Band gaps of crystals of space group C2/m that contain oxygen

The following table covers 17 crystals of space group C2/m that contain oxygen and gives their band gaps as calculated with revTPSS in VASP 6.6.1. These calculations use structures previously relaxed with r2SCAN. The formula alone sets the mean atomic mass, so this column is not a calculated result.

```
crystal    band gap (eV)  mean atomic mass (u)
IrRu3O8            0.000                 51.95
TiO                0.000                 31.93
HfV3O8             0.000                 38.28
Mg6Si2SO           0.000                 25.01
Ca2PtRhO6          0.000                 47.41
CdCu2SnO4          0.154                 52.78
InCu7O4            0.340                 51.97
Al2AgAuO4          0.995                 52.85
In2O3              1.001                 55.53
TaNbO5             1.878                 50.55
HfTi3O8            2.052                 37.51
HfSn3O8            2.131                 55.22
MnH4Cl2O2          2.168                 17.99
Zr3Hf2O10          3.527                 52.71
HfSi3O8            3.580                 32.56
Mg2As2O7           3.676                 28.22
Zr3HfO8            3.750                 48.35
```

Ca2PtRhO6 and Zr3HfO8 have nearly the same mean atomic mass, 47.41 u and 48.35 u, but clearly different band gaps, 0.000 eV and 3.750 eV. We see no clear trend linking the mean atomic mass to the band gap in these data. The 6 crystals that contain hafnium have a mean band gap of 2.507 eV, the others 0.928 eV.